**Log entry: Fermi velocity, density and lattice parameter a of crystals with the fluorite structure**

Calculated values, LDA in SIESTA: Fermi velocity, density and lattice parameter a for 17 crystals with the fluorite structure, one row per crystal.

```json
[
  {"crystal": "PdSi2", "mean Fermi velocity (×10⁵ m/s)": 8.1, "density (g/cm³)": 5.733, "a (Å)": 5.73},
  {"crystal": "TiAl2", "mean Fermi velocity (×10⁵ m/s)": 4.3, "density (g/cm³)": 2.943, "a (Å)": 6.13},
  {"crystal": "AuGe2", "mean Fermi velocity (×10⁵ m/s)": 9.0, "density (g/cm³)": 9.593, "a (Å)": 6.19},
  {"crystal": "VO2", "mean Fermi velocity (×10⁵ m/s)": 1.5, "density (g/cm³)": 5.431, "a (Å)": 4.66},
  {"crystal": "IrSn2", "mean Fermi velocity (×10⁵ m/s)": 7.6, "density (g/cm³)": 11.357, "a (Å)": 6.31},
  {"crystal": "CoMo2", "mean Fermi velocity (×10⁵ m/s)": 3.4, "density (g/cm³)": 9.315, "a (Å)": 5.63},
  {"crystal": "TiH2", "mean Fermi velocity (×10⁵ m/s)": 2.0, "density (g/cm³)": 4.043, "a (Å)": 4.34},
  {"crystal": "ZrSe2", "mean Fermi velocity (×10⁵ m/s)": 3.3, "density (g/cm³)": 6.067, "a (Å)": 6.49},
  {"crystal": "HfH2", "mean Fermi velocity (×10⁵ m/s)": 2.9, "density (g/cm³)": 11.995, "a (Å)": 4.64},
  {"crystal": "CuCl2", "mean Fermi velocity (×10⁵ m/s)": 2.1, "density (g/cm³)": 4.166, "a (Å)": 5.98},
  {"crystal": "NiSi2", "mean Fermi velocity (×10⁵ m/s)": 6.8, "density (g/cm³)": 4.947, "a (Å)": 5.36},
  {"crystal": "PtW2", "mean Fermi velocity (×10⁵ m/s)": 4.7, "density (g/cm³)": 17.428, "a (Å)": 5.99},
  {"crystal": "NiO2", "mean Fermi velocity (×10⁵ m/s)": 2.7, "density (g/cm³)": 6.165, "a (Å)": 4.61},
  {"crystal": "SiPb2", "mean Fermi velocity (×10⁵ m/s)": 8.0, "density (g/cm³)": 8.750, "a (Å)": 6.95},
  {"crystal": "AuSb2", "mean Fermi velocity (×10⁵ m/s)": 11.3, "density (g/cm³)": 9.504, "a (Å)": 6.75},
  {"crystal": "FeSi2", "mean Fermi velocity (×10⁵ m/s)": 4.3, "density (g/cm³)": 4.948, "a (Å)": 5.32},
  {"crystal": "NiAs2", "mean Fermi velocity (×10⁵ m/s)": 5.6, "density (g/cm³)": 7.208, "a (Å)": 5.77}
]
```

The lattice parameter a of SiPb2, 6.95 Å, is the largest lattice parameter a here, while that of TiH2, 4.34 Å, is the smallest lattice parameter a. As a rough rule, a larger lattice parameter a comes with a higher Fermi velocity in these crystals. ZrSe2 and PdSi2 do not fit the trend: lattice parameter a 6.49 Å against 5.73 Å, yet Fermi velocity 3.3 ×10⁵ m/s against 8.1 ×10⁵ m/s, so the Fermi velocity of ZrSe2 is lower. CuCl2 and FeSi2 also go against the trend. CuCl2 has the larger lattice parameter a of the two (5.98 Å against 5.32 Å), but its Fermi velocity is lower than that of FeSi2 (2.1 ×10⁵ m/s against 4.3 ×10⁵ m/s). Similar lattice parameter a, different Fermi velocity: PdSi2 has 5.73 Å and 8.1 ×10⁵ m/s, CoMo2 has 5.63 Å and 3.4 ×10⁵ m/s.